**Crystals of space group R3m, with calculated bulk modulus and elastic constant C13**

This table gives the bulk modulus and elastic constant C13 of 16 crystals of space group R3m. The values come from PET-OMAD-S calculations run in UPET.

| crystal | bulk modulus (GPa) | C13 (GPa) |
|---|---|---|
| Ge4PbTe2Se3 | 39.03 | 28.25 |
| SiSn9 | 42.14 | 27.61 |
| Cd2TeSe | 44.42 | 30.77 |
| Pb4TeSeS2 | 48.60 | 40.47 |
| Ga5Sb4As | 50.86 | 26.92 |
| ScCdPS | 64.28 | 54.37 |
| ZnInPS | 66.38 | 38.48 |
| Zn4CdSeS4 | 68.37 | 41.53 |
| Si7Sn | 78.41 | 43.98 |
| AlGa3P3N | 96.33 | 52.17 |
| HfGeSnC | 100.67 | 69.84 |
| Ga2In3N5 | 144.43 | 85.80 |
| Ga7AsN6 | 147.20 | 105.98 |
| Ti5V2C2N5 | 275.15 | 182.36 |
| Hf3Ta2Nb2N7 | 276.24 | 227.37 |
| Ta3VMoC5 | 306.29 | 228.77 |

The bulk modulus ranges from 39.03 GPa for Ge4PbTe2Se3 to 306.29 GPa for Ta3VMoC5. In most cases, the crystal with the higher bulk modulus also has the higher elastic constant C13. Some pairs break this pattern. Against the trend, the elastic constant C13 of Ga5Sb4As is lower than that of Ge4PbTe2Se3, at 26.92 GPa against 28.25 GPa. This holds although the bulk modulus of Ga5Sb4As is higher, at 50.86 GPa against 39.03 GPa. For the 3 crystals that contain carbon, the bulk modulus averages 227.37 GPa. For all others it averages 89.75 GPa. Not every crystal listed here is known to be synthesizable. Some exist only as calculated structures.